Calculated mean nearest-neighbour distance, formation energy and density of crystals of space group P6_3/mmc

The table below lists the mean nearest-neighbour distance, formation energy and density of 7 crystals of space group P6_3/mmc, as they were calculated with LDA in SIESTA. The mean atomic mass listed in the table followed from the formula alone, not from the calculations. Measured volumes are usually slightly larger than those from LDA, so the calculated densities tended to be slightly too high.

| crystal | mean nearest-neighbour distance (Å) | mean atomic mass (u) | formation energy (eV/atom) | density (g/cm³) |
|---|---|---|---|---|
| Na3P | 2.826 | 24.99 | -0.4028 | 1.889 |
| NbS | 2.378 | 62.48 | -0.8128 | 5.710 |
| LiSiPb | 2.869 | 80.74 | 0.0612 | 6.556 |
| LiGePb | 2.927 | 95.59 | -0.0856 | 7.317 |
| InTlS2 | 2.753 | 95.83 | -0.6964 | 6.937 |
| TaC | 2.114 | 96.48 | -0.5026 | 12.684 |
| LiSnPb | 3.071 | 110.95 | -0.1510 | 7.351 |

The mean nearest-neighbour distance ranged from 2.114 Å for TaC to 3.071 Å for LiSnPb. In most cases, a crystal with a larger mean nearest-neighbour distance than another also had a higher formation energy. This did not hold for LiSnPb and LiSiPb. The mean nearest-neighbour distance of LiSnPb was larger (3.071 Å against 2.869 Å), while its formation energy was lower (-0.1510 eV/atom against 0.0612 eV/atom).